Using SevenNet 0.13.0 at the SevenNet-0 level, we obtain the volume per atom, transverse speed of sound, elastic constant C12 and maximum zone-centre phonon frequency without LO shift of 15 crystals that contain vanadium, listed in the table.

| crystal | structure | volume per atom (Å³) | transverse speed of sound (km/s) | C12 (GPa) | max. phonon at Γ, no LO shift (cm⁻¹) |
|---|---|---|---|---|---|
| HfVN2 | P4/mmm | 10.5 | 2.37 | 282.4 | 412 |
| V2CrWN4 | P-3m1 | 9.1 | 2.86 | 276.8 | 658 |
| Ta2VN3 | P-6m2 | 10.5 | 3.17 | 265.7 | 561 |
| TiV2CN2 | P-6m2 | 9.5 | 2.79 | 253.6 | 595 |
| TiTaVN3 | P-6 | 10.8 | 2.87 | 223.1 | 574 |
| Ta3VC4 | Pm-3m | 10.8 | 3.16 | 194.2 | 551 |
| ZrTaVN3 | P-6 | 11.4 | 2.56 | 185.3 | 579 |
| HfVWC2 | R3m | 12.2 | 2.63 | 183.9 | 646 |
| HfVN2 | P-6m2 | 10.2 | 2.85 | 179.2 | 581 |
| HfVMoC2 | R3m | 12.3 | 2.81 | 177.8 | 625 |
| VCr2Sn | Heusler | 14.1 | 0.95 | 160.7 | 199 |
| V6GeSn | Pm-3 | 14.4 | 2.60 | 134.2 | 224 |
| Ti2V | P-6m2 | 15.9 | 1.91 | 101.7 | 132 |
| VAg3 | Cu3Au type | 17.2 | 1.83 | 95.1 | 216 |
| Ba3V2O7 | I4/mmm | 14.7 | 2.81 | 60.8 | 574 |

HfVN2 (P4/mmm) gives the highest elastic constant C12, 282.4 GPa. At the other end, Ba3V2O7 gives 60.8 GPa. The table shows a tendency for the volume per atom to decrease as the elastic constant C12 increases. TiTaVN3 departs from this tendency. Its elastic constant C12 is higher than that of HfVN2 (P-6m2) (223.1 GPa against 179.2 GPa), but its volume per atom is larger (10.8 Å³ against 10.2 Å³). For the 7 crystals that contain nitrogen, the mean elastic constant C12 is 238.0 GPa, compared with 138.6 GPa for the rest.

We do not establish here that all of these crystals can be made. Some of them exist only on paper.